### Band gap, volume per atom, formation energy and degree of spin polarisation near the Fermi level of crystals that contain lanthanum

We used the unnamed code with LDA to calculate the band gap, volume per atom, formation energy and degree of spin polarisation near the Fermi level of 9 crystals that contain lanthanum, and the table summarizes what came out.

```
crystal              band gap (eV)  volume per atom (Å³)  formation energy (eV/atom)  degree of spin polarisation (%)
La2Mn3AuSi4 (P-4m2)          0.000                16.712                       −0.53                               18
La2Fe3AuSi4 (P-4m2)          0.000                16.138                       −0.67                               18
La2Co3AuSi4 (P-4m2)          0.000                16.039                       −0.72                                2
La2TiVO6 (Fm-3m)             0.000                11.328                       −3.44                               20
La2MnRuO6 (Fm-3m)            0.000                11.264                       −2.63                               18
La2CoRuO6 (Fm-3m)            0.000                11.260                       −2.44                               52
BaLaFe2O6 (Fm-3m)            0.000                11.001                       −2.54                               52
La2TiMnO6 (Fm-3m)            0.000                10.990                       −3.28                               97
La2MnFeO6 (Fm-3m)            0.000                10.743                       −2.84                               55
```

As a rule, though not in every case, the crystals with a larger volume per atom are also those with a higher formation energy. La2TiVO6 and BaLaFe2O6 run against this tendency. Although the volume per atom of La2TiVO6 is larger, 11.328 Å³ as against 11.001 Å³, its formation energy (−3.44 eV/atom) is lower than that of BaLaFe2O6 (−2.54 eV/atom).

The formation energy is highest for La2Mn3AuSi4 (−0.53 eV/atom) and lowest for La2TiVO6 (−3.44 eV/atom). The mean formation energy is −2.86 eV/atom among the 6 crystals that contain oxygen and −0.64 eV/atom among those that do not.

LDA usually gives volumes slightly smaller than measured, and so densities slightly too high.